## Computed band gaps for crystals that contain cadmium

We calculated the band gaps of 11 crystals that contain cadmium with HSE06@PBE, running the calculations in GPAW 26.7.0. The table gathers the results. The structures used here were relaxed beforehand with PBEsol, another method. The mean atomic mass in the table is not a result of the calculations. It follows directly from the chemical formula.

```
crystal             band gap (eV)  mean atomic mass (u)
Cd2PI (R3m)                 0.832                  95.7
Cd2TeS (P-4m2)              1.245                  96.1
MgCdSe2 (R-3m)              1.405                  73.7
Cd10Se9S (Cm)               1.420                  93.3
ZnCd3Te4 (P-4m2)            1.578                 114.1
MgCd2O3 (P3m1)              1.579                  49.5
Cd4HgS5 (Imm2)              1.659                  81.1
Mg2Zn3Cd3O8 (P3m1)          1.691                  44.4
K2CdH4 (I4/mmm)             2.010                  27.8
Cd2Sn3O8 (C2/m)             2.749                  54.5
CsCdAs3O6 (R3)              3.768                  51.5
```

As a rough rule, crystals with a larger band gap tend to have a lower mean atomic mass. Not every pair follows this rule. ZnCd3Te4 has a larger band gap than Cd2PI (1.578 eV against 0.832 eV), yet its mean atomic mass is higher: 114.1 u against 95.7 u. Compare Cd4HgS5 and Mg2Zn3Cd3O8. Their band gap is almost identical (1.659 eV and 1.691 eV), while their mean atomic mass differs clearly (81.1 u and 44.4 u).